# Calculated mean nearest-neighbour distance, density and formation energy of crystals that contain cadmium

The table below lists the mean nearest-neighbour distance, density and formation energy of 12 crystals that contain cadmium, as calculated with SevenNet-l3i5 in SevenNet. The mean atomic mass is included for reference. It is obtained from the formula, not from the calculations.

| crystal | mean nearest-neighbour distance (Å) | density (g/cm³) | formation energy (eV/atom) | mean atomic mass (u) |
|---|---|---|---|---|
| CdAg2Pb (Pmm2) | 3.00 | 9.9 | 0.0368 | 133.8 |
| HgCdSe2 (P4/mmm) | 2.89 | 8.1 | -0.2635 | 117.7 |
| ScAlCdTe4 (I-4) | 2.71 | 4.7 | -0.6606 | 99.2 |
| CdNi2Ru (Heusler) | 2.62 | 9.9 | 0.2607 | 82.7 |
| MgCd3O4 (Cm) | 2.11 | 5.6 | -1.3902 | 53.2 |
| MgZn2CdS4 (Amm2) | 2.40 | 3.5 | -0.8733 | 49.5 |
| MgCdSn2O6 (R3) | 2.09 | 6.2 | -1.7475 | 47.0 |
| ZnCd3F8 (Cmmm) | 2.15 | 5.1 | -2.2546 | 46.2 |
| MgZnCdO3 (Cm) | 2.03 | 5.0 | -1.6740 | 41.7 |
| CdTiO3 (Imma) | 2.03 | 6.1 | -2.2226 | 41.7 |
| CdTiO3 (R32) | 2.03 | 5.6 | -2.1950 | 41.7 |
| Mg3Zn4CdO8 (Pm) | 2.00 | 4.6 | -1.8018 | 35.9 |

In this set, the mean nearest-neighbour distance is largest for CdAg2Pb and smallest for Mg3Zn4CdO8, with values of 3.00 Å and 2.00 Å. A larger mean nearest-neighbour distance tends to go with a higher mean atomic mass in this table. An exception is found in MgZn2CdS4 and MgCd3O4: MgZn2CdS4 has the larger mean nearest-neighbour distance of the two (2.40 Å against 2.11 Å), yet its mean atomic mass is lower than that of MgCd3O4 (49.5 u against 53.2 u).